# Calculated band gap, ionisation energy and electron affinity of films that contain oxygen

I have now computed band gap, ionisation energy and electron affinity for 12 films that contain oxygen with RPBE, running VASP, and the results are collected in the following table. Before these calculations, the structures had been relaxed with PBEsol.

| crystal | crystal structure | film | band gap (eV) | ionisation energy (eV) | electron affinity (eV) |
|---|---|---|---|---|---|
| MgO(10-10) | P6_3/mmc | 15.1 Å | 3.152 | 5.0 | 1.895 |
| Ta2O5(010) | Cmmm | 13.0 Å | 0.995 | 5.4 | 4.439 |
| AlCuO2(11-20) | P6_3/mmc | 7.1 Å | 1.577 | 4.4 | 2.833 |
| Al4SiO8(001) | C2/m | 22.1 Å | 2.742 | 6.4 | 3.654 |
| ZrSiO4(100) | I-4m2 | 5.6 Å | 3.259 | 5.7 | 2.429 |
| SiGeO4(001) | P2_1 | 7.0 Å | 2.852 | 7.9 | 5.056 |
| ZrO2(110) | I4_1/amd | 5.6 Å | 4.017 | 6.5 | 2.511 |
| TaAlO4(010) | C2/c | 15.0 Å | 3.133 | 6.8 | 3.677 |
| YTaO4(010) | P2_1/c | 4.9 Å | 4.457 | 7.5 | 3.023 |
| SiO2(0001) | P3_221 | 5.5 Å | 3.628 | 8.1 | 4.514 |
| TiGe2O6(001) | C2 | 17.3 Å | 3.680 | 8.2 | 4.517 |
| SnO2(001) | Pa-3 | 5.1 Å | 1.199 | 7.1 | 5.947 |

Of the crystals in the table, TiGe2O6(001) has the highest ionisation energy (8.2 eV) and AlCuO2(11-20) the lowest ionisation energy (4.4 eV). On the whole, a larger electron affinity is mostly found in the crystals whose ionisation energy is higher. I note an exception in ZrO2(110) compared with Ta2O5(010): its ionisation energy is higher (6.5 eV versus 5.4 eV), while its electron affinity is smaller (2.511 eV versus 4.439 eV). Another exception comes from SiO2(0001) and SnO2(001). Although SiO2(0001) has the higher ionisation energy of the two (8.1 eV versus 7.1 eV), its electron affinity (4.514 eV) is smaller than that of SnO2(001) (5.947 eV).